The effective electron mass and layer spacing in this table were calculated for 6 sheets that contain hafnium with r2SCAN+D3(BJ). The calculations were run in GPAW 26.7.0.

\begin{tabular}{lrrr}
\hline
crystal & form & electron mass (mₑ) & layer spacing (Å) \\
\hline
HfSeS & 2 layers & 0.37 & 6.126 \\
HfSe2 & 2 layers & 0.37 & 6.239 \\
Hf2Se3S & 2 layers & 0.39 & 6.174 \\
Hf3Se5S & 2 layers & 0.39 & 6.199 \\
Hf3SeS5 & 3 layers & 0.46 & 5.974 \\
HfS2 & 3 layers & 0.47 & 5.894 \\
\hline
\end{tabular}

Taken as a whole, the table shows a tendency for the effective electron mass to be smaller in crystals whose layer spacing is larger. Hf3Se5S goes against this trend. Its layer spacing is larger than that of HfSeS, 6.199 Å against 6.126 Å. Yet its effective electron mass is larger, 0.39 mₑ against 0.37 mₑ.